Calculated values of elastic constant C12, elastic constant C44 and mean nearest-neighbour distance for 7 crystals of four elements are collected in the table. All calculations used PET-MAD-S 1.6+D3(BJ) and were run in UPET 0.3.1.

```
crystal     structure  C12 (GPa)  C44 (GPa)  mean nearest-neighbour distance (Å)
LiZrAlPd        F-43m         91         83                               2.7284
InSbTeSe2         R3m         35         13                               2.8124
ZnAlInS4          I-4         43         35                               2.3017
Na2ZrMoO6          R3         90         51                               2.0048
Al4GaAsP4         R3m         48         41                               2.3643
HfSn4Se2S8       P3m1         39          9                               2.5863
Zn3Si2GeN6       P31m        123         81                               1.7907
```

Crystals with a higher elastic constant C12 tend to have a higher elastic constant C44 as well. Compared with InSbTeSe2, HfSn4Se2S8 has a higher elastic constant C12 (39 GPa against 35 GPa) but a lower elastic constant C44 (9 GPa against 13 GPa), contrary to the trend. Among these crystals, the elastic constant C12 is highest for Zn3Si2GeN6 (123 GPa) and lowest for InSbTeSe2 (35 GPa).